The table lists the density of states near the Fermi level, mean nearest-neighbour distance and work function of 13 films with (100) faces. All values were calculated with PBE in CP2K.

```
crystal        crystal structure                     film  DOS within 0.2 eV of the Fermi level (states/eV per atom)  mean nearest-neighbour distance (Å)  work function (eV)
Ag3Sn(100)                  Pmmn                    9.8 Å                                                      0.263                                2.984                 4.4
WSiGe(100)                  C2/m                   16.0 Å                                                      0.547                                2.634                 4.5
TaV(100)                    Cmmm                    6.4 Å                                                      1.606                                2.613                 3.7
NiW2(100)                 I4/mmm                    8.0 Å                                                      0.923                                2.579                 4.0
TiPtSi2(100)              Pmn2_1                    8.1 Å                                                      0.493                                2.515                 4.5
PdIrGe(100)               P4/nmm                    7.8 Å                                                      0.732                                2.497                 4.8
AlNiCu(100)                 Imm2                    4.1 Å                                                      0.808                                2.497                 4.2
NiRuGe2(100)                P2_1                    9.4 Å                                                      0.571                                2.440                 4.5
PdPtSi(100)                I-4m2                    4.0 Å                                                      0.444                                2.439                 5.1
CaNi2As2(100)             I4/mmm                    4.1 Å                                                      0.582                                2.406                 4.6
Ti3VSi2(100)                   –   10 Å, V at the surface                                                      0.960                                2.333                 3.7
NiSi(100)                      –  10 Å, Si at the surface                                                      0.430                                2.279                 4.9
OsB2(100)                   Pmmn                    7.2 Å                                                      0.288                                1.898                 5.1
```

- In most pairs of crystals, the one with the larger work function had the lower density of states near the Fermi level.
- Not every pair followed it. PdIrGe(100) had a larger work function than Ag3Sn(100) (4.8 eV against 4.4 eV), but a density of states near the Fermi level of 0.732 states/eV per atom, which was higher than the 0.263 states/eV per atom of Ag3Sn(100).
- The density of states near the Fermi level ranged from 0.263 states/eV per atom for Ag3Sn(100) to 1.606 states/eV per atom for TaV(100).